### Results for films with (10-10) faces: density of states near the Fermi level and work function

Below are calculated values of the density of states near the Fermi level and work function for 13 films with (10-10) faces. The method is WC, and the program is SIESTA. The crystal structures had been relaxed with PBE before these calculations.

| crystal | crystal structure | film | DOS within 0.2 eV of the Fermi level (states/eV per atom) | work function (eV) |
|---|---|---|---|---|
| PdTe2(10-10) | CdI2 type | 7.1 Å | 0.27 | 4.805 |
| Mg2Zn(10-10) | P-62m | 13.9 Å | 0.38 | 2.997 |
| ZrN(10-10) | NiAs type | 11.1 Å | 0.38 | 2.613 |
| PtSb(10-10) | NiAs type | 11.0 Å | 0.47 | 4.501 |
| Zr2HfN3(10-10) | P-3m1 | 8.4 Å | 0.49 | 3.281 |
| Ni2Ge3(10-10) | P-3m1 | 10.5 Å | 0.52 | 4.480 |
| Na2AgSn(10-10) | P6_3/mmc | 12.6 Å | 0.53 | 2.633 |
| VWN2(10-10) | P-3m1 | 4.9 Å | 0.62 | 4.604 |
| ZrHf2C3(10-10) | P-3m1 | 8.6 Å | 0.64 | 3.578 |
| MnNiTe2(10-10) | P-3m1 | 7.0 Å | 0.65 | 4.607 |
| TiAgGe(10-10) | – | 12 Å, Ag at the surface | 0.79 | 3.634 |
| YAlNi(10-10) | P-62m | 12.1 Å | 0.86 | 2.470 |
| CoSn(10-10) | P6/mmm | 6.1 Å | 1.22 | 4.136 |

Of all crystals in the table, CoSn(10-10) has the highest density of states near the Fermi level, at 1.22 states/eV per atom. The lowest density of states near the Fermi level belongs to PdTe2(10-10), at 0.27 states/eV per atom. The data give no clear trend between the density of states near the Fermi level and the work function.